# Crystals that contain phosphorus and their calculated band gap and volume per atom

The following table reports calculated values of the band gap and volume per atom for 10 crystals that contain phosphorus, obtained at the r2SCAN+rVV10 level in VASP. The column of mean atomic masses derives from the formulas and not from the calculations.

```json
[
  {"crystal": "K4CdAsP (R3m)", "band gap (eV)": 1.03, "mean atomic mass (u)": 53.5, "volume per atom (Å³)": 36.5},
  {"crystal": "In2SbP (P4mm)", "band gap (eV)": 0.00, "mean atomic mass (u)": 95.6, "volume per atom (Å³)": 25.7},
  {"crystal": "Al2GaAs2P (P3m1)", "band gap (eV)": 1.59, "mean atomic mass (u)": 50.8, "volume per atom (Å³)": 21.9},
  {"crystal": "Al2AsP (Pmn2_1)", "band gap (eV)": 1.66, "mean atomic mass (u)": 40.0, "volume per atom (Å³)": 21.5},
  {"crystal": "Y4MgP4O (P-43m)", "band gap (eV)": 0.38, "mean atomic mass (u)": 52.0, "volume per atom (Å³)": 21.4},
  {"crystal": "GaP (zinc blende)", "band gap (eV)": 1.79, "mean atomic mass (u)": 50.3, "volume per atom (Å³)": 20.0},
  {"crystal": "CaAgP (P-62m)", "band gap (eV)": 0.00, "mean atomic mass (u)": 59.6, "volume per atom (Å³)": 19.7},
  {"crystal": "NiPS4 (C2/m)", "band gap (eV)": 0.00, "mean atomic mass (u)": 36.3, "volume per atom (Å³)": 19.0},
  {"crystal": "Ga2PN (P4/mmm)", "band gap (eV)": 0.00, "mean atomic mass (u)": 46.1, "volume per atom (Å³)": 13.2},
  {"crystal": "B2PN (Cm)", "band gap (eV)": 0.00, "mean atomic mass (u)": 16.7, "volume per atom (Å³)": 9.6}
]
```

- At one end of the range of volumes per atom stands K4CdAsP with 36.5 Å³, at the other B2PN with 9.6 Å³.
- In most of these crystals a larger volume per atom is matched by a higher mean atomic mass, although this holds as a tendency rather than a rule.
- A counterexample is provided by Al2GaAs2P, whose volume per atom is larger than that of CaAgP (21.9 Å³ against 19.7 Å³) while its mean atomic mass is lower (50.8 u against 59.6 u).
- Likewise, Al2AsP has a larger volume per atom than GaP, with 21.5 Å³ against 20.0 Å³, but its mean atomic mass of 40.0 u is nonetheless lower than that of GaP, which is 50.3 u.
- Those 3 crystals in the table that contain arsenic show a mean volume per atom of 26.6 Å³, the rest one of 18.4 Å³.